Crystals of space group P-42_1m, with minimum direct gap and effective electron mass

Calculated minimum direct gap and effective electron mass are tabulated for 7 crystals of space group P-42_1m. Calculations were done with PBEsol in Quantum ESPRESSO.

| crystal | minimum direct gap (eV) | electron mass (mₑ) |
|---|---|---|
| BaSe3 | 1.01 | 0.36 |
| NbAlO4 | 2.87 | 2.38 |
| HfAg4Se2S2 | 1.19 | 0.26 |
| BaS3 | 1.33 | 0.55 |
| AlAsO4 | 1.81 | 0.34 |
| MgTaNbO6 | 2.48 | 1.98 |
| HfGeO4 | 2.50 | 0.41 |

A tendency is seen: as the minimum direct gap rises, the effective electron mass mostly rises with it. The trend is not followed by HfAg4Se2S2 and BaSe3. The minimum direct gap of HfAg4Se2S2 is larger (1.19 eV, against 1.01 eV for BaSe3), while the effective electron mass of HfAg4Se2S2, at 0.26 mₑ, is smaller than the 0.36 mₑ of BaSe3. NbAlO4 has the largest minimum direct gap in the table, at 2.87 eV. BaSe3 has the smallest, at 1.01 eV.